For each of 11 crystals that contain strontium the table gives band gap and formation energy from PBEsol calculations run in the unnamed code.

| crystal | structure | band gap (eV) | formation energy (eV/atom) |
|---|---|---|---|
| SrAg2O2 | I4_1/amd | 1.51 | -1.17 |
| BaSrCo6O8 | Immm | 0.00 | -1.22 |
| Ba2Sr3Ta2Nb2O15 | P3m1 | 3.14 | -3.07 |
| Sr6CSN2 | P4/mmm | 0.00 | -0.37 |
| Sr2ZrHfO6 | P4/mmm | 3.49 | -3.35 |
| SrCaSb | I4/mmm | 0.00 | -0.96 |
| BaSrTi2O6 | P4/mmm | 1.83 | -3.24 |
| Sr2TiMoO6 | P4/mmm | 0.00 | -2.89 |
| SrCaPt3O8 | R3m | 0.79 | -1.43 |
| Sr6SiGeO2 | P4/mmm | 0.00 | -1.42 |
| SrZn3Cu2 | P6/mmm | 0.00 | -0.16 |

The formation energy is highest for SrZn3Cu2 (-0.16 eV/atom) and lowest for Sr2ZrHfO6 (-3.35 eV/atom). A larger band gap generally goes with a lower formation energy here, though not in every case. An exception: SrAg2O2 has a larger band gap than Sr2TiMoO6 (1.51 eV against 0.00 eV), yet its formation energy is higher (-1.17 eV/atom against -2.89 eV/atom). Mean formation energy: -2.22 eV/atom for the 8 crystals that contain oxygen, -0.50 eV/atom for the remaining ones.

With PBEsol, calculated band gaps usually come out smaller than in experiment.